**Results for crystals that contain nitrogen: density of states near the Fermi level, maximum atomic spin moment and degree of spin polarisation near the Fermi level**

This table holds calculated values of density of states near the Fermi level, maximum atomic spin moment and degree of spin polarisation near the Fermi level for 7 crystals that contain nitrogen. The calculations used PBE and were run in PySCF. The crystal structures had been relaxed with PBEsol before these calculations. The mean atomic mass listed here is derived from the formula rather than calculated.

```
crystal   structure  DOS within 0.2 eV of the Fermi level (states/eV per atom)  max. spin moment of an atom (μB)  degree of spin polarisation (%)  mean atomic mass (u)
GdN       rock salt                                                       0.05                               7.1                               85                  85.6
Ti4WCN4        P3m1                                                       0.58                               0.5                               24                  44.3
Fe3PdN        Pm-3m                                                       0.76                               2.6                               69                  57.6
CrN       rock salt                                                       1.13                               2.4                               71                  33.0
Pr2CN2O2      P-3m1                                                       1.25                               2.1                              100                  50.5
PrN       rock salt                                                       3.18                               2.3                               97                  77.5
Dy3AlN        Pm-3m                                                       3.52                               5.3                               87                 105.7
```

The table shows a tendency for the maximum atomic spin moment to rise along with the mean atomic mass. Pr2CN2O2 and CrN go against this tendency. Pr2CN2O2 has the higher mean atomic mass (50.5 u against 33.0 u), yet its maximum atomic spin moment, 2.1 μB, is smaller than that of CrN, 2.4 μB.